**Results for crystals of space group P2_1/c: lattice parameter b and lattice parameter c**

For 6 crystals of space group P2_1/c, lattice parameter b and lattice parameter c were calculated with AM05 in SIESTA and are tabulated below.

```
crystal  b (Å)  c (Å)
TaNO     5.022   5.18
HfO2     5.165   5.27
ZrO2     5.220   5.31
TaPO     5.622   5.05
TaAsO    5.652   5.42
WS2      5.966   6.17
```

Of all entries, WS2 has the largest lattice parameter c, at 6.17 Å, and TaPO the smallest, at 5.05 Å. Broadly, a crystal with a larger lattice parameter c also has a larger lattice parameter b. Compared with TaPO, HfO2 has a larger lattice parameter c (5.27 Å, 5.05 Å) and still a smaller lattice parameter b (5.165 Å, 5.622 Å). Down the group, the lattice parameter c shows no steady trend: TaNO 5.18 Å, TaPO 5.05 Å, TaAsO 5.42 Å.